The table below lists the gap between filled and empty levels and maximum atomic spin moment of 10 calcium-doped crystals that contain oxygen, all of which were calculated with r2SCAN in VASP.

| crystal | crystal structure | defect | gap between filled and empty levels (eV) | max. spin moment of an atom (μB) |
|---|---|---|---|---|
| YNbO4 | P2/c | Ca-doped, cell of 24 atoms | 0.00 | 0.069 |
| NiO | R-3m | Ca-doped, cell of 28 atoms | 2.18 | 1.569 |
| ZrO2 | P2_1/c | Ca-doped, cell of 24 atoms | 0.67 | 0.522 |
| Y3ScO6 | R3 | Ca-doped, cell of 30 atoms | 0.03 | 0.184 |
| LaY2Sc3O9 | Cm | Ca-doped, cell of 30 atoms | 0.30 | 0.519 |
| Ga2O3 | C2/m | Ca-doped, cell of 30 atoms | 0.00 | 0.181 |
| SrTiO3 | cubic perovskite | Ca-doped, cell of 40 atoms | 2.27 | 0.123 |
| Sr2NiTeO6 | I4/m | Ca-doped, cell of 50 atoms | 1.78 | 1.693 |
| YAsO4 | I4_1/a | Ca-doped, cell of 24 atoms | 0.00 | 0.082 |
| ScIn3O6 | R3 | Ca-doped, cell of 40 atoms | 0.00 | 0.078 |

The 4 crystals that contain yttrium have a mean gap between filled and empty levels of 0.08 eV, against 1.15 eV for the remaining ones. In most cases, the crystals whose gap between filled and empty levels is larger are also those whose maximum atomic spin moment is larger. Against this trend, Ca-doped SrTiO3 combines a larger gap between filled and empty levels than Ca-doped ZrO2 (2.27 eV versus 0.67 eV) with a maximum atomic spin moment that is smaller (0.123 μB versus 0.522 μB).